Using SevenNet and SevenNet-l3i5, we obtained the formation energy, density and volume per atom of 10 crystals of space group C2/m, listed in the table that follows. Unlike the calculated values, the mean atomic mass comes from the formula rather than from the calculations.

| crystal | formation energy (eV/atom) | density (g/cm³) | volume per atom (Å³) | mean atomic mass (u) |
|---|---|---|---|---|
| Hf5MnAs4 | -0.839 | 11.29 | 18.344 | 124.71 |
| Sr2AgAuO4 | -1.533 | 6.93 | 16.305 | 68.01 |
| NbWGe4 | -0.073 | 9.88 | 15.890 | 94.54 |
| AgPt2Ir | 0.172 | 18.04 | 15.883 | 172.56 |
| K2CuF4 | -2.279 | 3.29 | 15.702 | 31.10 |
| Sr4ScNbO8 | -2.965 | 4.81 | 15.195 | 44.02 |
| CoPd2Rh | 0.111 | 10.87 | 14.304 | 93.67 |
| Zn2Cd5O7 | -1.066 | 7.51 | 12.717 | 57.49 |
| Hf3SnO8 | -3.049 | 8.52 | 12.708 | 65.18 |
| Mg4ZrGeO8 | -2.580 | 4.01 | 11.515 | 27.79 |

The density is highest for AgPt2Ir (18.04 g/cm³) and lowest for K2CuF4 (3.29 g/cm³). Crystals with a higher density tend to have a higher mean atomic mass as well, though not necessarily without exceptions. One departure concerns CoPd2Rh and NbWGe4. With 10.87 g/cm³, CoPd2Rh has a higher density than NbWGe4 with 9.88 g/cm³, but its mean atomic mass is lower: 93.67 u compared with 94.54 u. The lower density of NbWGe4 comes from its larger volume per atom. It has 15.890 Å³, compared with 14.304 Å³ for CoPd2Rh, and this outweighs its heavier atoms. The mean density is 6.36 g/cm³ among the 5 entries that contain oxygen and 10.67 g/cm³ among those that do not.